Ran 11 crystals that contain boron in the unnamed code with PBEsol. The table lists the resulting effective electron mass and density.

| crystal | structure | electron mass (mₑ) | density (g/cm³) |
|---|---|---|---|
| BaScBO3F2 | P-62c | 1.912 | 4.5 |
| Sr2MgB2S6 | C2/m | 0.804 | 3.0 |
| AlGaInBP4 | Pm | 0.520 | 3.8 |
| Li2GaBO4 | C2/m | 0.520 | 3.3 |
| GaIn2B5N8 | Pm | 0.482 | 5.2 |
| LiAgB2S4 | I-4 | 0.462 | 3.6 |
| Ca3LiMgB3N6 | R-3m | 0.393 | 2.7 |
| BN | zinc blende | 0.380 | 3.5 |
| B3P2N | Cmc2_1 | 0.366 | 3.2 |
| Ga2BP3 | Imm2 | 0.334 | 4.0 |
| Sc3Al3Ga5BN12 | P31m | 0.266 | 4.6 |

Effective electron mass and density do not follow each other here in any clear way. Average density: 3.2 g/cm³ over the 3 crystals that contain lithium, 4.0 g/cm³ over all others. Largest value of density is for GaIn2B5N8 (5.2 g/cm³). Smallest is for Ca3LiMgB3N6 (2.7 g/cm³).